### Comparison of crystals that contain copper by formation energy and volume per atom

This entry collects 9 crystals that contain copper. For each one, the formation energy and volume per atom were calculated with PBE, and the runs were done in VASP.

| crystal | structure | formation energy (eV/atom) | volume per atom (Å³) |
|---|---|---|---|
| InCuAu2Sn | P3m1 | -0.079 | 20.7 |
| K3NaCu4Mo4N8 | I-4m2 | 0.069 | 16.5 |
| TiNbAl4Cu2 | P-4m2 | -0.201 | 15.2 |
| Al5CuMo2 | P4/mmm | -0.272 | 14.8 |
| NiCuSi4 | R-3m | -0.065 | 14.3 |
| Zn2Cu3 | R-3m | -0.008 | 13.0 |
| GaCuO2 | Cmmm | -1.112 | 13.0 |
| NiCuRh | I4mm | 0.070 | 12.5 |
| HfCu4SnO8 | P2/m | -1.257 | 11.8 |

The volume per atom spans a range from 11.8 Å³ for HfCu4SnO8 up to 20.7 Å³ for InCuAu2Sn, which mark the smallest and largest values in the set. In this table the formation energy and the volume per atom show no clear relation to each other. With a formation energy of 0.069 eV/atom, K3NaCu4Mo4N8 is close to NiCuRh at 0.070 eV/atom. Their volumes per atom are not close, though, at 16.5 Å³ and 12.5 Å³. As a rule, PBE overestimates volumes slightly. The densities are therefore slightly lower than measured ones.